### Crystals of space group P-43m that contain carbon: density and volume per atom

For 10 crystals of space group P-43m that contain carbon, the table gives density and volume per atom as calculated with PBE in CP2K 2026.2. The mean atomic mass is not a result of the calculations but follows directly from the formula.

| crystal | density (g/cm³) | mean atomic mass (u) | volume per atom (Å³) |
|---|---|---|---|
| SiC7 | 3.37 | 14 | 6.90 |
| SnC7 | 5.18 | 25 | 8.13 |
| Si3C5 | 3.23 | 18 | 9.27 |
| Ge3C5 | 5.51 | 35 | 10.46 |
| Si5C3 | 2.89 | 22 | 12.67 |
| Ta3SiC4 | 9.76 | 77 | 13.16 |
| Sn3C5 | 6.44 | 52 | 13.42 |
| Ge5C3 | 5.54 | 50 | 14.97 |
| Hf3SnC4 | 8.99 | 88 | 16.21 |
| Ga4C | 5.73 | 58 | 16.85 |

As a rule, a higher mean atomic mass goes with a larger volume per atom in this table. Compare Ta3SiC4 with Ge5C3: Ta3SiC4 has the higher mean atomic mass, 77 u against 50 u, and still its volume per atom (13.16 Å³) is smaller than that of Ge5C3 (14.97 Å³). Step by step down the group, the volume per atom goes up: Si3C5 9.27 Å³, Ge3C5 10.46 Å³, Sn3C5 13.42 Å³. Looking at the volume per atom alone, the range runs from 6.90 Å³ for SiC7 to 16.85 Å³ for Ga4C.